Calculation results for crystals of four elements, band gap and volume per atom

Calculations with PBE in VASP 6.6.1 gave the band gap and volume per atom of 11 crystals of four elements. These values are collected in the table. Band gaps from PBE usually fall short of measured ones. PBE usually gives volumes slightly larger than measured. Densities therefore come out slightly too low. Not every crystal here is known to be makeable. Some exist only on paper. Calculations like these cannot settle that.

| crystal | structure | band gap (eV) | volume per atom (Å³) |
|---|---|---|---|
| Hf2SiSnO8 | Cmmm | 1.80 | 11.444 |
| CaZn2SnO4 | C2/m | 1.08 | 13.299 |
| ZnCd2PbSe4 | P3m1 | 0.95 | 30.421 |
| Zr2HfTiS8 | C222 | 0.16 | 23.284 |
| MnFe2CoPt2 | P2/m | 0.00 | 13.557 |
| Na2Al2SiSb | P4mm | 0.00 | 23.820 |
| HfVCo2Si2 | Pmc2_1 | 0.00 | 13.268 |
| ZrTi2Pb3Se9 | P-3m1 | 0.00 | 27.584 |
| Hf2Si6Ge3C5 | P3m1 | 0.00 | 14.666 |
| HfTi3S4O4 | Cmmm | 0.00 | 15.081 |
| ScIr6AsP3 | P-6 | 0.00 | 15.267 |

For ZnCd2PbSe4, the volume per atom is 30.421 Å³. No other crystal here reaches that. At the other end stands Hf2SiSnO8, with 11.444 Å³. The table shows no clear relation between the band gap and the volume per atom.